We calculate the bulk modulus, volume per atom and shear modulus of 6 crystals of space group P6_3/mmc that contain selenium with PBEsol in VASP 6.6.1 and collect the values in the table below. We obtain the mean atomic mass from the formula, not from the calculations.

```json
[
  {"crystal": "LiTaSe2", "mean atomic mass (u)": 86, "bulk modulus (GPa)": 76.03, "volume per atom (Å³)": 17.56, "shear modulus (GPa)": 52.81},
  {"crystal": "NaNbSe2", "mean atomic mass (u)": 68, "bulk modulus (GPa)": 68.01, "volume per atom (Å³)": 19.96, "shear modulus (GPa)": 42.82},
  {"crystal": "ScInSe3", "mean atomic mass (u)": 79, "bulk modulus (GPa)": 61.25, "volume per atom (Å³)": 26.23, "shear modulus (GPa)": 14.01},
  {"crystal": "GaCuSe2", "mean atomic mass (u)": 73, "bulk modulus (GPa)": 60.14, "volume per atom (Å³)": 22.43, "shear modulus (GPa)": 12.15},
  {"crystal": "CaSe", "mean atomic mass (u)": 60, "bulk modulus (GPa)": 40.15, "volume per atom (Å³)": 31.07, "shear modulus (GPa)": 11.39},
  {"crystal": "Cs2Se", "mean atomic mass (u)": 115, "bulk modulus (GPa)": 16.26, "volume per atom (Å³)": 39.65, "shear modulus (GPa)": 7.38}
]
```

LiTaSe2 shows the smallest volume per atom, 17.56 Å³, and Cs2Se the largest, 39.65 Å³. The bulk modulus and the volume per atom largely move in opposite directions. ScInSe3 breaks the pattern relative to GaCuSe2. Its bulk modulus is higher (61.25 GPa against 60.14 GPa), and still its volume per atom is larger (26.23 Å³ against 22.43 Å³).